**Films with (110) faces: density of states near the Fermi level and work function**

Below are density of states near the Fermi level and work function of 19 films with (110) faces, all computed with PBE in VASP. The geometries come from an earlier relaxation with PBEsol.

```
crystal        crystal structure                    film  DOS within 0.2 eV of the Fermi level (states/eV per atom)  work function (eV)
WO2(110)                       –  10 Å, O at the surface                                                       0.36                4.83
TaAlRu2(110)              P4/mmm                   6.5 Å                                                       0.75                4.66
TiGaNiRu(110)               P4mm                   8.7 Å                                                       0.50                4.49
Au(110)                      fcc                   7.2 Å                                                       0.32                4.92
GaIn(110)              CsCl type                  10.0 Å                                                       0.46                3.81
AlNi2Cu(110)                Pmm2                   6.2 Å                                                       0.75                4.79
V2N(110)                I4_1/amd                   4.2 Å                                                       1.16                3.67
Al2RhOs(110)             Heusler                  12.7 Å                                                       0.54                4.85
AlNiCu(110)                 I4mm                  12.3 Å                                                       0.45                4.75
Li3Cd(110)                 Fm-3m                  13.9 Å                                                       0.48                3.25
AlFe2Co(110)                   –  8 Å, Al at the surface                                                       0.95                4.43
Ti2N(110)               I4_1/amd                   4.4 Å                                                       1.27                3.25
AlFe(110)              CsCl type                   8.0 Å                                                       0.93                4.55
MgNi(110)              CsCl type                  10.6 Å                                                       0.51                4.02
WSiGe(110)                  I4mm                  18.4 Å                                                       0.48                4.31
FeCoNi2(110)                Pmmm                   4.0 Å                                                       1.01                5.06
ZrRu(110)              CsCl type                  13.7 Å                                                       0.62                4.15
TaAlOs2(110)             Heusler                   4.4 Å                                                       0.89                4.63
Al2CoNi(110)              P4/mmm                   8.0 Å                                                       0.61                4.82
```

Sorting by work function leaves the density of states near the Fermi level without a clear pattern. The highest density of states near the Fermi level belongs to Ti2N(110) (1.27 states/eV per atom), the lowest to Au(110) (0.32 states/eV per atom). The 3 crystals that contain iron have a mean density of states near the Fermi level of 0.96 states/eV per atom. The others average 0.63 states/eV per atom.